**Results for crystals that contain sulfur: refractive index at 589 nm with excitons and exciton binding energy**

Calculations with HSE06+BSE in VASP gave the refractive index at 589 nm with excitons and exciton binding energy listed here for 7 crystals that contain sulfur. The structures had been relaxed beforehand with r2SCAN.

```
crystal          refractive index at 589 nm, with excitons  binding energy of the lowest direct exciton (eV)
Na2BeSnS4 (I-4)                                      2.404                                              0.37
Li2BeSnS4 (I-4)                                      2.420                                              0.36
CuCSN (R3m)                                          2.410                                              0.32
SiS2 (P3_221)                                        2.538                                              0.34
AgCSN (R3m)                                          2.066                                              0.71
BaSO4 (Cmcm)                                         1.680                                              1.34
AlPS4 (I-4)                                          2.401                                              0.58
```

As a tendency, crystals with a larger exciton binding energy showed a lower refractive index at 589 nm with excitons. Li2BeSnS4 and CuCSN went against this. Li2BeSnS4 had the larger exciton binding energy, 0.36 eV against 0.32 eV, but its refractive index at 589 nm with excitons, 2.420, was higher than the 2.410 of CuCSN. At the top of the range in exciton binding energy stood BaSO4 with 1.34 eV, and at the bottom CuCSN with 0.32 eV.